### Density of states near the Fermi level and Fermi velocity for a set of crystals that contain titanium

For 10 crystals that contain titanium, we calculated the density of states near the Fermi level and Fermi velocity with SCAN, using VASP. The results are collected in the table. For the structure relaxation, PBEsol was used, which is not the method behind the values shown here. Keep in mind that the mean atomic mass is given by the formula. It is not an output of the calculations.

```
crystal,structure,DOS within 0.2 eV of the Fermi level (states/eV per atom),mean Fermi velocity (×10⁵ m/s),mean atomic mass (u)
TiTaGe2,Cmmm,0.5,4.84,94
TiWCN,R3m,0.3,6.78,64
TiTaC2,P4/mmm,0.3,7.44,63
Ti2C,R-3m,0.6,3.06,36
LiTiPt2,Heusler,0.6,5.71,111
TiRu,WC type,0.9,4.12,74
TiNi,WC type,1.3,2.23,53
TiO,rock salt,0.6,5.94,32
TiCu,P4/nmm,0.6,3.88,56
TiCuW2,R3m,1.0,2.98,120
```

If you split the table into the 3 crystals that contain carbon and the rest, the mean density of states near the Fermi level is 0.4 states/eV per atom for the first group and 0.8 states/eV per atom for the second. On the whole, the Fermi velocity falls as the density of states near the Fermi level rises: where the density of states near the Fermi level is higher, the Fermi velocity is mostly lower. Not every pair fits. Take TiRu (density of states near the Fermi level 0.9 states/eV per atom, Fermi velocity 4.12 ×10⁵ m/s) and Ti2C (density of states near the Fermi level 0.6 states/eV per atom, Fermi velocity 3.06 ×10⁵ m/s): TiRu has the higher density of states near the Fermi level, yet its Fermi velocity is higher. Comparing TiO with TiTaGe2 gives another case of this kind. Of the two, TiO has the higher density of states near the Fermi level (0.6 states/eV per atom, compared with 0.5 states/eV per atom), yet its Fermi velocity (5.94 ×10⁵ m/s) is higher than that of TiTaGe2 (4.84 ×10⁵ m/s).